The following table gives calculated values of maximum atomic spin moment, density of states near the Fermi level and degree of spin polarisation near the Fermi level for 15 crystals of space group Fm-3m. The calculations were carried out in VASP at the PBEsol level.

| crystal | max. spin moment of an atom (μB) | DOS within 0.2 eV of the Fermi level (states/eV per atom) | degree of spin polarisation (%) |
|---|---|---|---|
| Sr2CrWO6 | 2.208 | 0.146 | 100.00 |
| SrMn2PbO6 | 2.729 | 0.206 | 96.72 |
| Sr2MnFeO6 | 2.823 | 0.326 | 37.30 |
| La2MnGa6 | 2.565 | 0.339 | 4.83 |
| Sr2TiCrO6 | 1.813 | 0.351 | 99.98 |
| Ba2WMoO6 | 0.468 | 0.357 | 8.67 |
| Ca2FeTeO6 | 3.596 | 0.365 | 94.35 |
| Sr2CrGeO6 | 1.907 | 0.371 | 100.00 |
| Sr2FeCuO6 | 2.379 | 0.443 | 37.27 |
| Na2OsBr6 | 1.374 | 0.486 | 84.36 |
| Co7Pt | 1.763 | 1.168 | 73.10 |
| Ni7Cu | 0.590 | 1.389 | 73.24 |
| CoNi7 | 1.682 | 1.562 | 80.60 |
| Ni7Pt | 0.753 | 1.601 | 75.03 |
| Ni7Au | 0.669 | 1.696 | 80.45 |

At the upper end of the density of states near the Fermi level values stands Ni7Au with 1.696 states/eV per atom, and at the lower end stands Sr2CrWO6 with 0.146 states/eV per atom. A general tendency emerges from the data, in that a smaller maximum atomic spin moment is usually found in crystals with a higher density of states near the Fermi level.

One pair that departs from this trend is Ca2FeTeO6 and Sr2CrWO6. Although the density of states near the Fermi level of Ca2FeTeO6 is higher (0.365 states/eV per atom compared with 0.146 states/eV per atom), its maximum atomic spin moment of 3.596 μB is larger than the 2.208 μB found for Sr2CrWO6. If only the 4 crystals that contain nickel are considered, the average density of states near the Fermi level is 1.562 states/eV per atom, whereas the other crystals give an average of 0.414 states/eV per atom. Ca2FeTeO6 and Sr2CrGeO6 have nearly the same density of states near the Fermi level, 0.365 states/eV per atom and 0.371 states/eV per atom, but clearly different values of maximum atomic spin moment, namely 3.596 μB and 1.907 μB.